**Effective hole mass and band gap of crystals that contain caesium**

What follows are the calculated effective hole mass and band gap of 9 crystals that contain caesium. The method was PBE, and the program was CP2K. Before these calculations, the structures had already been relaxed with PBEsol.

| crystal | structure | hole mass (mₑ) | band gap (eV) |
|---|---|---|---|
| Cs3Bi7Se12 | Cm | 0.3 | 0.60 |
| Cs3Sb | Fm-3m | 0.7 | 0.97 |
| Cs4NaLiSb2Cl12 | I4/mmm | 0.3 | 1.04 |
| CsSi | I4_1/acd | 1.2 | 1.11 |
| Cs2Pt3Se2S2 | Fmm2 | 1.1 | 1.40 |
| Cs2Pb2Br3Cl3 | Pmmm | 0.1 | 1.45 |
| CsO | Immm | 2.3 | 1.75 |
| CsRbO2 | Pmmn | 2.8 | 1.82 |
| Cs2VAgO4 | Cmc2_1 | 4.2 | 2.78 |

The band gap spans a range from 0.60 eV for Cs3Bi7Se12 to 2.78 eV for Cs2VAgO4. As a rule, the effective hole mass is larger where the band gap is larger. Compare Cs2Pb2Br3Cl3 with Cs3Sb. The band gap is 1.45 eV for Cs2Pb2Br3Cl3 and 0.97 eV for Cs3Sb. The effective hole mass is 0.1 mₑ for Cs2Pb2Br3Cl3 and 0.7 mₑ for Cs3Sb. So Cs2Pb2Br3Cl3 has the larger band gap but the smaller effective hole mass. Split the table in two. The 3 crystals that contain oxygen average 2.12 eV in band gap, and the remaining ones average 1.09 eV.